# Exercise: densities of states near the Fermi level for a set of crystals of space group P4/mmm

For this exercise, the densities of states near the Fermi level of 8 crystals of space group P4/mmm were calculated with WC, using GPAW, and collected in the table below. We took the crystal structures as previously relaxed with r2SCAN. The mean atomic mass needed no calculation of the kind described above, since it followed from the formula alone.

```json
[
  {"crystal": "Li5TiAs2N", "mean atomic mass (u)": 27.4, "DOS within 0.2 eV of the Fermi level (states/eV per atom)": 0.155},
  {"crystal": "Li5ZrAs2N", "mean atomic mass (u)": 32.2, "DOS within 0.2 eV of the Fermi level (states/eV per atom)": 0.103},
  {"crystal": "Li5MoAs2N", "mean atomic mass (u)": 32.7, "DOS within 0.2 eV of the Fermi level (states/eV per atom)": 0.423},
  {"crystal": "Li5HfAs2N", "mean atomic mass (u)": 41.9, "DOS within 0.2 eV of the Fermi level (states/eV per atom)": 0.098},
  {"crystal": "NbFePb2O6", "mean atomic mass (u)": 65.9, "DOS within 0.2 eV of the Fermi level (states/eV per atom)": 0.303},
  {"crystal": "TiNb4Ru5", "mean atomic mass (u)": 92.5, "DOS within 0.2 eV of the Fermi level (states/eV per atom)": 1.049},
  {"crystal": "TiTa4Ru5", "mean atomic mass (u)": 127.7, "DOS within 0.2 eV of the Fermi level (states/eV per atom)": 0.901},
  {"crystal": "TiRu5W4", "mean atomic mass (u)": 128.9, "DOS within 0.2 eV of the Fermi level (states/eV per atom)": 0.843}
]
```

As a rule, though not without exceptions, the crystals with the higher density of states near the Fermi level were also those with the higher mean atomic mass. For Li5TiAs2N compared with Li5HfAs2N, the tendency was reversed. The density of states near the Fermi level was 0.155 states/eV per atom against 0.098 states/eV per atom, while the mean atomic mass was 27.4 u against 41.9 u, so Li5TiAs2N had the higher density of states near the Fermi level and still the lower mean atomic mass.